# Exercise: surface energy, mean nearest-neighbour distance and density of states near the Fermi level of films with (11-20) faces that contain nitrogen

Each row of the table is one of 8 films with (11-20) faces that contain nitrogen. The columns give surface energy, mean nearest-neighbour distance and density of states near the Fermi level, calculated with r2SCAN and the program VASP.

| crystal | crystal structure | film | surface energy (J/m²) | mean nearest-neighbour distance (Å) | DOS within 0.2 eV of the Fermi level (states/eV per atom) |
|---|---|---|---|---|---|
| Ba2N(11-20) | R-3m | 3.9 Å | 0.2 | 2.50 | 0.5 |
| Ca2N(11-20) | R-3m | 9.0 Å | 1.0 | 2.29 | 0.3 |
| Hf2CN(11-20) | R-3m | 8.1 Å | 3.4 | 2.18 | 0.3 |
| TaNbCN(11-20) | P3m1 | 7.4 Å | 2.9 | 2.13 | 0.6 |
| TaWN2(11-20) | P-6m2 | 4.3 Å | 2.7 | 2.10 | 0.7 |
| WMoN2(11-20) | P-6m2 | 5.7 Å | 2.0 | 2.09 | 0.3 |
| HfTaN2(11-20) | P-6m2 | 6.0 Å | 2.5 | 2.09 | 0.4 |
| Ta2CN(11-20) | P3m1 | 9.7 Å | 1.6 | 2.03 | 0.4 |

Consider only the 4 crystals that contain tantalum. Their mean density of states near the Fermi level comes to 0.5 states/eV per atom. The remaining crystals give a mean of 0.3 states/eV per atom. Does the surface energy follow the density of states near the Fermi level? For these crystals, no clear pattern emerges.